For 10 point defects in crystals that contain carbon, distance to the site's neighbours and change in volume per atom were calculated with r2SCAN in the unnamed plane-wave code and are tabulated below.

| crystal | crystal structure | defect | mean distance to neighbours (Å) | change in volume (%) |
|---|---|---|---|---|
| SiC | R3m | O-doped, cell of 70 atoms | 2.0050 | 0.13 |
| Nb5C2N3 | P-6m2 | 5% Ti | 2.2342 | -0.41 |
| Ta5NbC3 | Cm | 10% V | 2.0899 | -1.57 |
| Ge3C | Cm | 5.56% Al | 1.9783 | -0.80 |
| ZnAl3C3 | R3m | 25% Cd | 2.3224 | 2.34 |
| Ti3VAl2C2 | P3m1 | Hf-doped, cell of 32 atoms | 2.2034 | 1.30 |
| Nb2AlMo2C3 | P6_3/mmc | 25% W | 2.0862 | -0.03 |
| C | diamond | P-doped, cell of 54 atoms | 1.6971 | 2.87 |
| Si2GeSnC2 | P3m1 | N-doped, cell of 36 atoms | 1.8141 | 0.11 |
| HfC | rock salt | 6.25% F | 2.4536 | 0.55 |

Sorting by the distance to the site's neighbours gives no clear trend in the change in volume per atom.